Computed mean nearest-neighbour distance and density for a set of crystals of space group P4/mmm

For 9 crystals of space group P4/mmm, the mean nearest-neighbour distance and density were computed with TPSS using VASP 6.6.1, and the results are collected in the following table. Unlike the other columns, the mean atomic mass is obtained directly from the composition.

```
crystal    mean atomic mass (u)  mean nearest-neighbour distance (Å)  density (g/cm³)
TaNb2Mo3                    109                                2.784            10.90
K2WSnO6                      48                                2.124             6.05
KLaSn2O6                     51                                2.198             6.23
Ca2HfPbO6                    56                                2.227             6.47
LaLuAl2O6                    46                                1.995             7.54
Sb                          122                                3.073             6.84
AuRh                        150                                2.800            16.02
Ca2TiPbO6                    43                                2.133             5.30
Ca2ZrPbO6                    47                                2.245             5.39
```

Of the crystals listed, AuRh has the highest density, 16.02 g/cm³, and Ca2TiPbO6 has the lowest density, 5.30 g/cm³. When the crystals are compared in pairs, the one with the higher density usually also has the higher mean atomic mass. A counterexample is LaLuAl2O6, whose density (7.54 g/cm³) is higher than that of KLaSn2O6 (6.23 g/cm³) but whose mean atomic mass (46 u) is lower than the value for KLaSn2O6 (51 u). The volume per atom is 13.6 Å³ for KLaSn2O6 and 10.2 Å³ for LaLuAl2O6. This difference accounts for the lower density of KLaSn2O6, even though its atoms are heavier.

Calculations of this kind do not show whether all of these crystals can be made, and some of them exist only on paper.